# Crystals of three elements compared by degree of spin polarisation near the Fermi level, formation energy and net spin moment per atom

None of the numbers in this table were measured. They are the degree of spin polarisation near the Fermi level, formation energy and net spin moment per atom of 6 crystals of three elements, computed with PBE in VASP 6.6.1.

| crystal | degree of spin polarisation (%) | formation energy (eV/atom) | net moment per atom (μB) |
|---|---|---|---|
| MnFe4Co2 (Fmm2) | 6.5 | 0.0217 | 2.00 |
| ZnFe6Ge (P2/m) | 13.3 | 0.0544 | 1.73 |
| Fe2Ni5Pt3 (P4/mmm) | 32.7 | -0.0310 | 0.92 |
| NbVO4 (P-4m2) | 82.3 | -2.3795 | 0.33 |
| TiFeSb (half-Heusler) | 72.4 | -0.3711 | 0.32 |
| VAlBi (P3_112) | 28.5 | 0.2195 | 0.24 |

The formation energy and the degree of spin polarisation near the Fermi level are broadly linked in an inverse way, in that crystals with a higher formation energy mostly show a lower degree of spin polarisation near the Fermi level. Compare VAlBi and MnFe4Co2: the formation energy is higher for VAlBi (0.2195 eV/atom, against 0.0217 eV/atom), while the degree of spin polarisation near the Fermi level is higher (28.5 %, against 6.5 %). The formation energy ranges from -2.3795 eV/atom for NbVO4 up to 0.2195 eV/atom for VAlBi.